**Calculated volume per atom and density of crystals that contain caesium**

For 16 crystals that contain caesium, volume per atom and density were computed. The method was LDA, and the program was the unnamed code. The table shows the results. The mean atomic mass is not a calculated result. It follows from the formula.

<table>
<tr><th>crystal</th><th>structure</th><th>mean atomic mass (u)</th><th>volume per atom (Å³)</th><th>density (g/cm³)</th></tr>
<tr><td>CsSnI3</td><td>cubic perovskite</td><td>126.5</td><td>43.9</td><td>4.8</td></tr>
<tr><td>CsBr</td><td>rock salt</td><td>106.4</td><td>43.3</td><td>4.1</td></tr>
<tr><td>CsH</td><td>zinc blende</td><td>67.0</td><td>37.7</td><td>3.0</td></tr>
<tr><td>CsSnBr3</td><td>cubic perovskite</td><td>98.3</td><td>36.4</td><td>4.5</td></tr>
<tr><td>Cs3Bi2Br9</td><td>P-3m1</td><td>109.7</td><td>35.0</td><td>5.2</td></tr>
<tr><td>CsPbCl3</td><td>cubic perovskite</td><td>89.3</td><td>33.6</td><td>4.4</td></tr>
<tr><td>Cs2AgBiBr6</td><td>Fm-3m</td><td>106.2</td><td>33.2</td><td>5.3</td></tr>
<tr><td>CsH</td><td>I4/mmm</td><td>67.0</td><td>32.4</td><td>3.4</td></tr>
<tr><td>CsCl</td><td>CsCl type</td><td>84.2</td><td>31.3</td><td>4.5</td></tr>
<tr><td>CsGeBr3</td><td>cubic perovskite</td><td>89.1</td><td>31.1</td><td>4.7</td></tr>
<tr><td>CsH</td><td>rock salt</td><td>67.0</td><td>28.4</td><td>3.9</td></tr>
<tr><td>CsH</td><td>R-3m</td><td>67.0</td><td>27.8</td><td>4.0</td></tr>
<tr><td>Cs2InAgCl6</td><td>Fm-3m</td><td>70.1</td><td>26.5</td><td>4.4</td></tr>
<tr><td>CsMgBiO3</td><td>R3m</td><td>69.0</td><td>21.5</td><td>5.3</td></tr>
<tr><td>Cs2YTlF6</td><td>Fm-3m</td><td>67.3</td><td>20.7</td><td>5.4</td></tr>
<tr><td>Cs2NaAlF6</td><td>R-3m</td><td>43.0</td><td>15.1</td><td>4.7</td></tr>
</table>

Sorted by volume per atom, the crystals show a mostly rising mean atomic mass. A crystal with a larger volume per atom usually has a higher mean atomic mass. Compare CsH (zinc blende) and CsGeBr3. For CsH (zinc blende), the volume per atom is 37.7 Å³, for CsGeBr3 it is 31.1 Å³. So the volume per atom of CsH (zinc blende) is larger. But the mean atomic mass of CsH (zinc blende), 67.0 u, is lower than that of CsGeBr3, 89.1 u.

CsH (I4/mmm) and Cs2InAgCl6 likewise do not follow the tendency. For CsH (I4/mmm), the volume per atom is 32.4 Å³. For Cs2InAgCl6, it is 26.5 Å³. The mean atomic mass is 67.0 u for CsH (I4/mmm) and 70.1 u for Cs2InAgCl6. So CsH (I4/mmm) has the larger volume per atom, but its mean atomic mass is lower. The volume per atom is largest for CsSnI3 (43.9 Å³) and smallest for Cs2NaAlF6 (15.1 Å³). The mean volume per atom is 35.8 Å³ for the 5 crystals that contain bromine. It is 29.0 Å³ for the rest. Limitation: the calculations do not establish that each crystal can be made. Some are purely hypothetical.